The 17 crystals of two elements in the table are listed with their density of states near the Fermi level and volume per atom. These were obtained from calculations with BLYP in Quantum ESPRESSO. As a rule, BLYP yields slightly larger volumes than measured, and hence slightly lower densities.

```
crystal           DOS within 0.2 eV of the Fermi level (states/eV per atom)  volume per atom (Å³)
HfRu (CsCl type)                                                       0.28                  17.7
W4Mo (C2/m)                                                            0.54                  16.6
NbC (P6_3/mmc)                                                         0.48                  13.7
TaC (P6_3/mmc)                                                         0.44                  13.6
ZrN (rock salt)                                                        0.36                  12.6
AlNi (CsCl type)                                                       0.42                  12.5
HfN (rock salt)                                                        0.33                  12.1
AlC (P6_3/mmc)                                                         0.57                  12.1
VC (P6_3/mmc)                                                          0.72                  11.0
ZrB2 (P6/mmm)                                                          0.10                  10.6
TiC (rock salt)                                                        0.15                  10.5
TiN (rock salt)                                                        0.46                   9.9
MoB2 (P6/mmm)                                                          0.55                   9.2
VN (rock salt)                                                         0.95                   9.1
TiB2 (P6/mmm)                                                          0.14                   8.8
VB2 (P6/mmm)                                                           0.46                   8.1
TiH2 (fluorite)                                                        0.63                   7.5
```

The largest volume per atom belongs to HfRu (17.7 Å³), the smallest volume per atom to TiH2 (7.5 Å³). No clear connection between the density of states near the Fermi level and the volume per atom can be seen here. Averaged over the 4 crystals that contain boron, the volume per atom is 9.2 Å³. Averaged over the others, it is 12.2 Å³.